# Computed gap between filled and empty levels and defect formation energy for a set of point defects in crystals that contain selenium

Here we compare 8 point defects in crystals that contain selenium in terms of their gap between filled and empty levels and defect formation energy. The values were computed with PBE, using CP2K 2026.2.

```
crystal    crystal structure                                                                      defect  gap between filled and empty levels (eV)  defect formation energy (eV)
KNaLi2Se2               P4mm                                          K-on-Na antisite, cell of 24 atoms                                     2.222                        -0.208
CdPbSeS                  R3m                                          Se-on-S antisite, cell of 28 atoms                                     0.568                         0.074
Zn5TeSeS3                R3m                            Se-on-S antisite (site 3 of 3), cell of 30 atoms                                     0.264                         0.222
Li2Se                   Immm  Cu interstitial, +0.5% biaxial strain in the (110) plane, cell of 25 atoms                                     0.000                         2.492
LiBiSe2                 R-3m                                         Se-on-Bi antisite, cell of 28 atoms                                     0.000                         2.555
CdHgTeSe                 R3m                                         Hg-on-Se antisite, cell of 28 atoms                                     0.000                         2.592
KPt2Se3                 R-3m                                                Se vacancy, cell of 23 atoms                                     0.026                         2.634
La2Se2S                P-6m2                                  La vacancy (3-fold site), cell of 34 atoms                                     0.000                         5.293
```

On the whole, the gap between filled and empty levels is smaller in crystals whose defect formation energy is higher, although not in every case. Compare the Se vacancy in KPt2Se3 with the Cu interstitial in Li2Se. Although the Se vacancy in KPt2Se3 has the higher defect formation energy (2.634 eV versus 2.492 eV), its gap between filled and empty levels of 0.026 eV is larger than that of the Cu interstitial in Li2Se, which is 0.000 eV. The defect formation energy spans a range from -0.208 eV for the K-on-Na antisite in KNaLi2Se2 to 5.293 eV for the La vacancy in La2Se2S.

All defects considered here are neutral. Their energies are given for atoms exchanged with the pure elements.